**Table of volume per atom, Poisson's ratio and minimum optical phonon frequency for crystals of four elements**

Below are 17 crystals of four elements. We calculated their volume per atom, Poisson's ratio and minimum optical phonon frequency with MACE-MPA-0, using MACE.

| crystal | volume per atom (Å³) | Poisson's ratio | min. optical phonon at Γ (cm⁻¹) |
|---|---|---|---|
| Cd2Hg3Te3Se2 (Cm) | 34.3 | 0.3323 | 24.3 |
| In4CdAs4Se (R3m) | 29.9 | 0.3333 | 27.0 |
| CuTeCN (R3m) | 23.9 | 0.3643 | 69.6 |
| Zr3Al3NiCu2 (P-62m) | 16.4 | 0.2965 | 110.2 |
| BaSrSb2O6 (Cm) | 15.4 | 0.3530 | 49.3 |
| Ca3Ti2SnO9 (Amm2) | 15.4 | 0.3474 | 117.5 |
| Ti3V3Si2Ge (P-62m) | 14.6 | 0.2678 | 128.1 |
| MnFePdPt (Cmmm) | 14.6 | 0.3231 | 73.1 |
| CoAgPtRu (Pmmm) | 14.5 | 0.3143 | 71.4 |
| TaCoIrRu (Pmmm) | 14.1 | 0.2903 | 97.5 |
| CoRuSiGe (Pmn2_1) | 13.6 | 0.2781 | 100.0 |
| Al2NiCuRu (I4mm) | 13.0 | 0.3298 | 135.3 |
| Co3Pd3Si2Ge (P-6) | 12.9 | 0.3252 | 99.3 |
| MnFe2Ni7Pt2 (Pmmm) | 12.2 | 0.2888 | 81.4 |
| HfTi2NbO8 (Pmmm) | 11.7 | 0.3211 | -240.3 |
| Lu2Si3N4O3 (P-42_1m) | 11.6 | 0.2670 | 41.1 |
| LiGeNO (Pca2_1) | 11.4 | 0.2145 | 144.2 |

Compare the volume per atom and Poisson's ratio columns. Mostly, where the volume per atom is larger, the Poisson's ratio is higher too. Take Ti3V3Si2Ge and HfTi2NbO8. The volume per atom of Ti3V3Si2Ge is larger (14.6 Å³ vs. 11.7 Å³), but its Poisson's ratio is lower (0.2678 vs. 0.3211). This goes against the trend. The Poisson's ratio spans from 0.2145 for LiGeNO to 0.3643 for CuTeCN. In this table, imaginary phonon frequencies are listed as negative numbers. A single such frequency is enough to show that the structure is not stable in this form.